The table lists the density, minimum direct gap and effective hole mass of 7 crystals of space group R-3m, calculated with PBE+D3 in CP2K 2026.2. Only the mean atomic mass comes from the formula. It is not an outcome of the calculations.

```
crystal   mean atomic mass (u)  density (g/cm³)  minimum direct gap (eV)  hole mass (mₑ)
K4CdAs2                   59.8              2.6                     0.77            1.77
K4HgAs2                   72.4              3.1                     0.86            1.75
LiSbS2                    48.2              3.9                     0.99            0.79
LiAgH2                    29.2              4.7                     1.01            0.17
MgGa2N2                   38.4              5.4                     1.49            0.30
SrPbI2F2                  97.8              5.4                     3.10            1.34
SrCaI2F2                  69.9              4.1                     3.96            0.68
```

As a tendency, the effective hole mass is larger in those crystals whose mean atomic mass is higher. Compare SrPbI2F2 and K4CdAs2: the first has the higher mean atomic mass, 97.8 u against 59.8 u, but its effective hole mass is smaller, 1.34 mₑ against 1.77 mₑ. With 1.77 mₑ, K4CdAs2 has the largest effective hole mass of all, while the effective hole mass of LiAgH2, 0.17 mₑ, is the smallest in the table.